Here are 6 crystals of space group Pm-3m together with their longitudinal speed of sound, transverse speed of sound, refractive index and minimum direct gap. These values are calculated, not measured: the method is PBEsol, and the program is Quantum ESPRESSO 7.5.

```
crystal	longitudinal speed of sound (km/s)	transverse speed of sound (km/s)	long-wavelength refractive index	minimum direct gap (eV)
Ca4Te3Se	4.27	2.5	2.590	1.42
Sr4Te3S	3.88	2.3	2.441	1.65
Ca3AsCl3	5.34	3.2	2.171	1.66
Mg3PCl3	6.52	3.9	2.154	2.31
Sr3PCl3	4.67	2.7	2.108	1.48
Mg3ZnO4	8.39	5.0	1.942	3.40
```

Of all the crystals listed, Mg3ZnO4 has the highest transverse speed of sound, 5.0 km/s, while Sr4Te3S has the lowest, 2.3 km/s. Here the order by transverse speed of sound and the order by longitudinal speed of sound are identical, row for row.